### Films that contain nickel, work function and density of states near the Fermi level

Below are 12 films that contain nickel with their work function and density of states near the Fermi level. I computed every value in SIESTA at the vdW-DF-cx level. The geometries were relaxed with PBE in a separate step before I ran these calculations.

\begin{tabular}{lrrrr}
\hline
crystal & crystal structure & film & work function (eV) & DOS within 0.2 eV of the Fermi level (states/eV per atom) \\
\hline
NiPt(11-20) & WC type & 6.8 Å & 4.873 & 1.727 \\
CoNiPt(010) & Imm2 & 7.3 Å & 4.808 & 1.442 \\
Co2NiSi6(100) & Immm & 5.7 Å & 4.807 & 0.489 \\
NiSi(001) & P2\_13 & 9.0 Å & 4.727 & 0.342 \\
Al2NiRu(110) & P4/mmm & 6.4 Å & 4.688 & 0.516 \\
NiPd(001) & Pmmn & 10.8 Å & 4.604 & 1.756 \\
Ni2SiGe(110) & Pmm2 & 9.1 Å & 4.597 & 0.283 \\
Ni2Pd(11-20) & P-3m1 & 6.6 Å & 4.359 & 1.877 \\
TiNiSi2(100) & Pmn2\_1 & 7.6 Å & 4.220 & 0.469 \\
Fe3Ni2(001) & Immm & 6.7 Å & 3.992 & 1.035 \\
InNi2Bi(100) & Pmn2\_1 & 4.1 Å & 3.927 & 0.821 \\
LaNiC2(010) & Amm2 & 6.9 Å & 3.211 & 0.558 \\
\hline
\end{tabular}

The density of states near the Fermi level is highest for Ni2Pd(11-20), at 1.877 states/eV per atom, and lowest for Ni2SiGe(110), at 0.283 states/eV per atom. In this table I see no clear relation between the density of states near the Fermi level and the work function. For the 4 crystals that contain silicon, the density of states near the Fermi level averages 0.396 states/eV per atom, against 1.216 states/eV per atom for the remaining ones.